## Change in volume per atom, density of states near the Fermi level and distance to the site's neighbours of point defects in crystals that contain sulfur: calculated values

The table below gives the change in volume per atom, density of states near the Fermi level and distance to the site's neighbours of 13 point defects in crystals that contain sulfur, calculated with PBE+D3(BJ) in VASP.

```
crystal,crystal structure,defect,change in volume (%),DOS within 0.4 eV of the Fermi level (states/eV per atom),mean distance to neighbours (Å)
TiSnSe2S2,P2/m,"Al-doped, cell of 24 atoms",-3.048,0.29,2.4721
ZrGeSeS3,P3m1,8.33% P,-1.030,0.24,2.5452
Nb2W2Se7S,Pm,"As-doped, cell of 24 atoms",-0.651,0.43,2.6081
ZnCu5Te2S4,P3m1,25% P,-0.355,0.45,2.2199
Ta2Mo2TeS7,Cm,14.3% As,-0.021,0.49,2.6707
TaWS4,P-6m2,"As-doped, cell of 24 atoms",0.403,0.36,2.6376
NbMoS4,P-6m2,"Cl-doped, cell of 24 atoms",0.447,0.28,2.5317
Nb2Se3S,P3m1,"As-doped, cell of 24 atoms",0.727,0.66,2.5617
NbS2,R3m,12.5% Cl,0.800,0.51,2.5566
Sn2Te2SeS,P3m1,25% Bi,1.740,0.40,2.9253
ReW3S8,Pmm2,12.5% Cl,2.379,0.19,2.6912
PtTeS,P3m1,16.7% Sb,3.648,0.28,2.6519
VMoSe2S2,P3m1,25% Bi,4.674,0.32,2.7239
```

Crystals with a larger distance to the site's neighbours tend, on the whole, to have a larger change in volume per atom as well. For As-doped Nb2W2Se7S and Cl-doped NbMoS4 the tendency is reversed. The distance to the site's neighbours is 2.6081 Å for As-doped Nb2W2Se7S and 2.5317 Å for Cl-doped NbMoS4, while the change in volume per atom is -0.651 % and 0.447 %, so that the change in volume per atom of As-doped Nb2W2Se7S is smaller despite its larger distance to the site's neighbours.

The tendency does not hold for Ta2Mo2TeS7 with 14.3% As and NbS2 with 12.5% Cl either. Of these two, Ta2Mo2TeS7 with 14.3% As has the larger distance to the site's neighbours (2.6707 Å versus 2.5566 Å), and yet its change in volume per atom of -0.021 % is smaller than that of NbS2 with 12.5% Cl, which is 0.800 %. In the table, Sn2Te2SeS with 25% Bi has the largest distance to the site's neighbours and ZnCu5Te2S4 with 25% P the smallest distance to the site's neighbours, with values of 2.9253 Å and 2.2199 Å respectively.